For 14 crystals of space group Cm that contain nitrogen, the density and mean nearest-neighbour distance were calculated with PBEsol, using the unnamed plane-wave code, and are collected in the following table. No calculation was needed for the mean atomic mass, since it follows from the formula.

| crystal | density (g/cm³) | mean nearest-neighbour distance (Å) | mean atomic mass (u) |
|---|---|---|---|
| B6AsN5 | 4.136 | 1.604 | 17 |
| Al6AsN5 | 3.528 | 1.941 | 26 |
| ScAl6InN8 | 3.923 | 1.914 | 27 |
| CuAg2C3S3N3 | 3.172 | 1.513 | 38 |
| HfGe5N4O6 | 6.384 | 1.921 | 43 |
| Ga6AsN5 | 6.033 | 1.992 | 47 |
| Ga3SbN4 | 6.318 | 1.960 | 48 |
| Zr2Nb3SiCN3 | 7.035 | 2.171 | 54 |
| Hf2Ti3MoN6 | 9.279 | 2.111 | 57 |
| AlIn7N8 | 6.629 | 2.069 | 59 |
| AlGa2InAs3N | 5.254 | 2.211 | 65 |
| TaCrN2 | 9.902 | 2.058 | 65 |
| Ta3Nb3C2N4 | 11.785 | 2.186 | 75 |
| NbW2CN2 | 13.441 | 2.167 | 83 |

The mean nearest-neighbour distance is largest for AlGa2InAs3N (2.211 Å) and smallest for CuAg2C3S3N3 (1.513 Å). Where the mean nearest-neighbour distance is larger, the mean atomic mass is mostly higher too. An exception is seen with Zr2Nb3SiCN3 and TaCrN2: Zr2Nb3SiCN3 has the larger mean nearest-neighbour distance (2.171 Å against 2.058 Å), yet its mean atomic mass (54 u) is lower than that of TaCrN2 (65 u). When one element is exchanged for heavier members of the same group, as in B6AsN5 1.604 Å, Al6AsN5 1.941 Å, Ga6AsN5 1.992 Å, the mean nearest-neighbour distance rises at each step.